**Films with (010) faces: surface energy, mean nearest-neighbour distance, band gap and electron affinity**

Here are 9 films with (010) faces with their surface energy, mean nearest-neighbour distance, band gap and electron affinity. These values come from PBE calculations run in VASP.

| crystal | crystal structure | film | surface energy (J/m²) | mean nearest-neighbour distance (Å) | band gap (eV) | electron affinity (eV) |
|---|---|---|---|---|---|---|
| GaIn3Sb4(010) | Cm | 11.5 Å | 0.36 | 2.7765 | 0.487 | 4.042 |
| TiSiO4(010) | Cmmm | 9.5 Å | 1.07 | 1.8359 | 0.579 | 6.771 |
| Al3SbAs2(010) | Imm2 | 18.8 Å | 0.70 | 2.5104 | 0.592 | 4.240 |
| AlIn2SbP2(010) | Imm2 | 4.3 Å | 0.43 | 2.4883 | 0.865 | 3.634 |
| Ga2InN3(010) | Imm2 | 10.0 Å | 1.57 | 1.9628 | 0.865 | 4.964 |
| Zn2Hg3Te4Se(010) | Cm | 6.7 Å | 0.16 | 2.6451 | 0.995 | 4.139 |
| AlGaInP3(010) | Cm | 8.0 Å | 0.70 | 2.3894 | 1.441 | 4.027 |
| AlGa2As2P(010) | Imm2 | 4.0 Å | 0.51 | 2.3696 | 1.784 | 3.540 |
| Zn3TeSeS(010) | Cm | 4.1 Å | 0.20 | 2.3571 | 2.534 | 3.240 |

On the whole, band gap and electron affinity move in opposite directions here. Where the band gap is larger, the electron affinity is usually smaller. Ga2InN3(010) and GaIn3Sb4(010) go against the trend. The band gap is larger for Ga2InN3(010) (0.865 eV versus 0.487 eV), but the electron affinity of Ga2InN3(010) (4.964 eV) is larger than that of GaIn3Sb4(010) (4.042 eV).

Averaged over the 3 crystals that contain antimony, the band gap comes to 0.648 eV, compared with 1.366 eV for the remaining ones. The band gap ranges from 0.487 eV for GaIn3Sb4(010) up to 2.534 eV for Zn3TeSeS(010).